The table below covers 12 crystals of space group Imm2 and gives the maximum zone-centre phonon frequency without LO shift, Poisson's ratio and longitudinal speed of sound of each. PET-OMAD-S calculations in UPET supply every value.

```
crystal     max. phonon at Γ, no LO shift (cm⁻¹)  Poisson's ratio  longitudinal speed of sound (km/s)
CsRbGeI5Br                                 180.5            0.352                               1.974
Hg3TeSeS                                   218.1            0.391                               2.840
Cd3TeSeS                                   246.6            0.363                               3.542
HfMoAs2                                    269.6            0.272                               5.191
Zn3TeSeS                                   277.0            0.309                               4.283
ZnCd4Se2S3                                 305.4            0.355                               4.017
ZrHfW2Mo2                                  306.7            0.359                               4.652
Si5Ge7Sn2                                  388.4            0.267                               5.041
Zr4HfCN4                                   592.9            0.249                               7.026
Ga2BAs2P                                   611.6            0.242                               5.630
VWN2                                       633.5            0.261                               7.187
LiCuB2C2                                  1123.1            0.290                               8.212
```

The Poisson's ratio and the longitudinal speed of sound tend to move in opposite directions: a higher Poisson's ratio usually comes with a lower longitudinal speed of sound. LiCuB2C2 breaks the pattern relative to Ga2BAs2P. Its Poisson's ratio is higher (0.290 against 0.242), while its longitudinal speed of sound is higher (8.212 km/s against 5.630 km/s). A further exception involves Cd3TeSeS and CsRbGeI5Br. Cd3TeSeS has the higher Poisson's ratio (0.363 against 0.352), but its longitudinal speed of sound is higher (3.542 km/s against 1.974 km/s). Averaged over the 4 crystals that contain selenium, the Poisson's ratio comes to 0.354. The other crystals give a mean of 0.286. The Poisson's ratio rises steadily as one element moves down its group: Zn3TeSeS 0.309, Cd3TeSeS 0.363, Hg3TeSeS 0.391. Hg3TeSeS has the highest Poisson's ratio in the table, at 0.391, and Ga2BAs2P has the lowest, at 0.242.